Table of elastic constant C44, Poisson's ratio and linear thermal expansion coefficient at 300 K for crystals that contain barium

For 8 crystals that contain barium, we calculated the elastic constant C44, Poisson's ratio and linear thermal expansion coefficient at 300 K with PET-OMAD-S, using UPET. The results are collected in the table.

\begin{tabular}{lrrrr}
\hline
crystal & structure & C44 (GPa) & Poisson's ratio & linear thermal expansion at 300 K (×10⁻⁶/K) \\
\hline
BaZn & R-3m & 14.20 & 0.23 & 22.45 \\
BaSi2 & P4\_332 & 38.52 & 0.23 & 12.09 \\
Ba2NbAlO6 & Fm-3m & 119.43 & 0.25 & 9.17 \\
BaAuAs & P6\_3/mmc & 27.04 & 0.27 & 15.54 \\
BaS & rock salt & 16.15 & 0.27 & 12.98 \\
BaFe2As2 & I4/mmm & 45.32 & 0.28 & 16.19 \\
BaMoO4 & I4\_1/a & 26.42 & 0.32 & 14.08 \\
BaPd2 & cubic Laves & 36.50 & 0.34 & 14.35 \\
\hline
\end{tabular}

For these crystals, knowing the Poisson's ratio tells you little about the linear thermal expansion coefficient at 300 K.